# Effective hole mass and band gap of crystals that contain aluminium

This table holds effective hole mass and band gap for 8 crystals that contain aluminium. The calculations used LDA as implemented in GPAW with local orbitals. Before the calculations, the structures were relaxed with PBEsol. Mean atomic masses come from the formulas, not from the calculations.

| crystal | hole mass (mₑ) | band gap (eV) | mean atomic mass (u) |
|---|---|---|---|
| Al3Ga2InSb6 (Pm) | 0.1 | 0.46 | 88.81 |
| Al3Ga2InAs6 (Pm) | 0.1 | 0.77 | 65.40 |
| AlGaAsP (P3m1) | 0.2 | 1.13 | 50.65 |
| Al3Ga2InP6 (Pm) | 0.3 | 1.44 | 43.42 |
| AlInCdSe4 (I-4) | 0.3 | 1.32 | 81.44 |
| Li2AlGaTe4 (I-4) | 0.4 | 1.73 | 77.62 |
| Al2In2SeS3 (Pm) | 0.5 | 1.34 | 57.34 |
| AlPO4 (I-4) | 4.2 | 5.99 | 20.33 |

Crystals that contain gallium (5 of them) average 0.2 mₑ in effective hole mass, the rest 1.7 mₑ. In most cases, the crystal with the larger band gap also has the larger effective hole mass. The trend fails for Al3Ga2InP6 and Al2In2SeS3. Al3Ga2InP6 has the larger band gap of the two, 1.44 eV against 1.34 eV. Still, its effective hole mass is smaller, at 0.3 mₑ against 0.5 mₑ.